## Computed mean nearest-neighbour distance, effective hole mass and band gap of crystals of space group C2/m that contain chlorine

This table records the calculated mean nearest-neighbour distance, effective hole mass and band gap for 11 crystals of space group C2/m that contain chlorine. All calculations were done with PBE+D3(BJ) in GPAW. We expected the PBE+D3(BJ) band gaps to fall short of measured values, as they usually do.

```
crystal      mean nearest-neighbour distance (Å)  hole mass (mₑ)  band gap (eV)
CdHgCl4                                    2.659             1.3          2.404
YCl3                                       2.636             1.4          4.492
Cd3Bi2S2Cl8                                2.612             1.7          2.711
Zn3Bi2S2Cl8                                2.550             1.6          2.664
Mg2ZnCl6                                   2.483             1.5          4.590
VCl2                                       2.448             2.5          1.332
GaAgCl4                                    2.437             1.5          1.883
AlAuCl4                                    2.397             2.7          1.487
NbS2Cl2                                    2.327             2.1          1.319
ZrHfN2Cl2                                  2.322             0.9          1.955
ZrSnN2Cl2                                  2.311             1.6          1.310
```

A larger band gap tended to go with a larger mean nearest-neighbour distance in this set. Mg2ZnCl6 did not follow this tendency. Its band gap was larger than that of CdHgCl4 (4.590 eV against 2.404 eV), yet its mean nearest-neighbour distance was smaller, at 2.483 Å against 2.659 Å. In this set, the mean nearest-neighbour distance was largest for CdHgCl4, with 2.659 Å, and smallest for ZrSnN2Cl2, with 2.311 Å.